Calculated maximum gap near the Fermi level, distance to the site's neighbours and change in volume per atom of silver-doped crystals

The table below contains 10 silver-doped crystals, together with their maximum gap near the Fermi level, distance to the site's neighbours and change in volume per atom as calculated in the unnamed code with r2SCAN+rVV10.

| crystal | crystal structure | defect | max. gap near the Fermi level (eV) | mean distance to neighbours (Å) | change in volume (%) |
|---|---|---|---|---|---|
| GeBi2Te4 | R-3m | Ag-doped, cell of 28 atoms | 0.818 | 3.0396 | −3.9 |
| SnSe2 | CdI2 type | Ag-doped, cell of 27 atoms | 0.597 | 2.7955 | −2.9 |
| Sb2Te3 | R-3m | Ag-doped, cell of 35 atoms | 0.495 | 3.0224 | −2.1 |
| CuInS2 | I-42d | Ag-doped, cell of 32 atoms | 0.415 | 2.4855 | −0.7 |
| Mg2Si | antifluorite | Ag-doped, cell of 48 atoms | 0.438 | 2.7622 | −0.4 |
| InGaZnO4 | R3m | Ag-doped, cell of 28 atoms | 0.604 | 2.2005 | −0.2 |
| GaSb | zinc blende | Ag-doped, cell of 32 atoms | 0.361 | 2.6515 | 0.0 |
| BaYCuS3 | Cmcm | Ag-doped, cell of 36 atoms | 1.427 | 2.5185 | 0.9 |
| Zn2GaCuS4 | I-42m | Ag-doped, cell of 32 atoms | 1.746 | 2.4619 | 1.1 |
| Cu2ZnSnS4 | I-42m | Ag-doped, cell of 40 atoms | 0.332 | 2.4927 | 1.4 |

The distance to the site's neighbours ranges from 2.2005 Å for Ag-doped InGaZnO4 to 3.0396 Å for Ag-doped GeBi2Te4. As a general tendency, the distance to the site's neighbours is smaller where the change in volume per atom is larger. An exception is found in Ag-doped GaSb and Ag-doped CuInS2: although the change in volume per atom of Ag-doped GaSb is larger (0.0 % against −0.7 %), its distance to the site's neighbours is larger than that of Ag-doped CuInS2 (2.6515 Å against 2.4855 Å).